Calculated band gap and mean nearest-neighbour distance of 12 crystals of four elements (r2SCAN, the unnamed code). The mean atomic mass is not calculated but follows from the formula.

| crystal | structure | mean atomic mass (u) | band gap (eV) | mean nearest-neighbour distance (Å) |
|---|---|---|---|---|
| LiAgB2C2 | P-3m1 | 26.74 | 0.00 | 1.9098 |
| SiGe2SnC4 | I2_12_12_1 | 42.51 | 1.74 | 1.9619 |
| Ga2InBP4 | P3m1 | 48.62 | 0.35 | 2.2453 |
| CoNiSi2Ge2 | R3m | 53.18 | 0.00 | 2.3139 |
| Sr2CdWO6 | Fm-3m | 56.75 | 3.41 | 2.1381 |
| Ba2HfTiO6 | Amm2 | 59.70 | 3.29 | 2.1278 |
| Ga3InAs2N2 | P3m1 | 62.73 | 0.00 | 2.1601 |
| ZrHf5CN5 | Cm | 88.81 | 0.00 | 2.2520 |
| GaInAg2Se4 | P222_1 | 89.52 | 0.61 | 2.5271 |
| MnNi2PtMo4 | P4/mmm | 93.90 | 0.00 | 2.6127 |
| Ni2CuAuSn4 | P2/m | 106.59 | 0.00 | 2.5842 |
| ZnPb2Te2Se | I4/mmm | 135.66 | 0.21 | 2.6912 |

Of all entries, ZnPb2Te2Se has the largest mean nearest-neighbour distance and LiAgB2C2 the smallest mean nearest-neighbour distance, at 2.6912 Å and 1.9098 Å. A larger mean nearest-neighbour distance tends to go with a higher mean atomic mass, with some exceptions. The trend does not hold for Ga2InBP4 and Ba2HfTiO6. Ga2InBP4 has the larger mean nearest-neighbour distance, 2.2453 Å against 2.1278 Å, but its mean atomic mass is lower, 48.62 u against 59.70 u. CoNiSi2Ge2 and Ga3InAs2N2 also depart from the tendency: the mean nearest-neighbour distance of CoNiSi2Ge2 is larger (2.3139 Å against 2.1601 Å), but its mean atomic mass is lower (53.18 u against 62.73 u).